## Summary of band gaps for crystals that contain chlorine

The table below lists the band gaps of 20 crystals that contain chlorine, as calculated with r2SCAN in VASP. Prior to these calculations, all structures were relaxed with PBE. The mean atomic mass is not a calculated result. It follows directly from the chemical formula.

| crystal | mean atomic mass (u) | band gap (eV) |
|---|---|---|
| CsLiBrCl (R3m) | 63.80 | 4.804 |
| CsClO3 (Pmn2_1) | 43.27 | 5.789 |
| Cs2MnAuCl6 (P-3m1) | 73.04 | 0.000 |
| Ni4HCl (P2/m) | 45.21 | 0.000 |
| Li6CdCl8 (Fm-3m) | 29.18 | 4.863 |
| MgCuNCl (I-4m2) | 34.33 | 0.000 |
| Na12I2BrClO4 (I4/mmm) | 35.45 | 2.519 |
| Bi3SbPClO4 (Cm) | 87.91 | 1.293 |
| TlCl (rock salt) | 119.91 | 2.875 |
| CuBiSCl2 (Cmcm) | 75.10 | 0.819 |
| Na2LiCu3Cl6 (P31m) | 38.02 | 1.460 |
| Li5Br4Cl (I4/mmm) | 38.98 | 5.931 |
| Cd2AsCl (P3m1) | 83.80 | 0.000 |
| K2AgSbCl6 (Fm-3m) | 52.05 | 1.618 |
| Cu2ICl (R-3m) | 72.36 | 0.287 |
| Cs2CdPbBr3Cl3 (Cmmm) | 93.15 | 2.162 |
| Lu4PClO4 (C2/m) | 83.03 | 0.921 |
| Cs2InSbBrCl5 (I4mm) | 75.96 | 1.047 |
| Cs2TiWCl6 (P-3m1) | 71.02 | 0.000 |
| Cs2SnI3BrCl2 (Cm) | 101.78 | 1.014 |

No clear relation between band gap and mean atomic mass is apparent in this table.